Let's start with the table. It holds the work function and density of states near the Fermi level of 10 films that contain gallium, all computed with LDA in CP2K. These calculations use structures that were relaxed with a different method, PBE.

```
crystal          crystal structure    film  work function (eV)  DOS within 0.2 eV of the Fermi level (states/eV per atom)
GaInP2(11-20)                 R-3m   7.6 Å                5.11                                                       0.31
Zn2GaNi3(110)               P4/mmm   5.9 Å                4.84                                                       0.57
Ga3Co(100)                P4_2/mnm  12.5 Å                4.66                                                       0.55
GaNi2Bi(100)                Pmn2_1   8.1 Å                4.61                                                       0.69
Ti3Al2Ga(001)                 P2/m  13.9 Å                4.53                                                       1.10
Ga2Ni3Sn2(001)                C2/m   4.9 Å                4.52                                                       0.66
GaHg(001)                    P2_13  11.4 Å                4.52                                                       0.31
ZrGa2(010)                    Cmmm  13.0 Å                4.17                                                       0.36
LaGa2Ni(100)                  Cmmm  10.7 Å                4.00                                                       0.91
Ca3Al2GaSb(100)               Imm2   8.6 Å                3.68                                                       0.42
```

Of all the crystals here, GaInP2(11-20) has the largest work function, at 5.11 eV, and Ca3Al2GaSb(100) has the smallest, at 3.68 eV. In this table there is no clear connection between the density of states near the Fermi level and the work function.